We calculated Young's modulus and elastic constant C33 for 8 crystals that contain hafnium with PBE+D3(BJ), using the unnamed code, and put the results in the table below. The mean atomic mass follows directly from the chemical formula, so no calculation was needed for it.

```
crystal	Young's modulus (GPa)	mean atomic mass (u)	C33 (GPa)
HfSnTe4 (P-3m1)	37	135	38.9
Zr3Hf4TiS16 (P-3m1)	70	65	45.2
ZrHf2Se5S (P3m1)	65	97	46.3
HfTeSe (P3m1)	57	128	47.7
ZrHf2Te3Se3 (P3m1)	57	119	48.6
Zr3HfP4I4 (P3m1)	58	90	48.8
HfMoS4 (P-6m2)	67	67	54.7
Ba2ZrHfO6 (P4/mmm)	246	64	316.5
```

Ba2ZrHfO6 has the highest Young's modulus here, 246 GPa. At the other end is HfSnTe4, with 37 GPa. Crystals with a higher mean atomic mass mostly have a lower Young's modulus. ZrHf2Se5S and Zr3HfP4I4 don't follow the trend. The mean atomic mass of ZrHf2Se5S is 97 u, that of Zr3HfP4I4 90 u, yet ZrHf2Se5S has the higher Young's modulus: 65 GPa against 58 GPa. If you only looked at mean atomic mass, you'd call Zr3Hf4TiS16 (65 u) and Ba2ZrHfO6 (64 u) alike. Their Young's modulus of 70 GPa and 246 GPa says otherwise. Calculations like these don't tell us whether all of these crystals can actually be made. Some of them exist only on paper.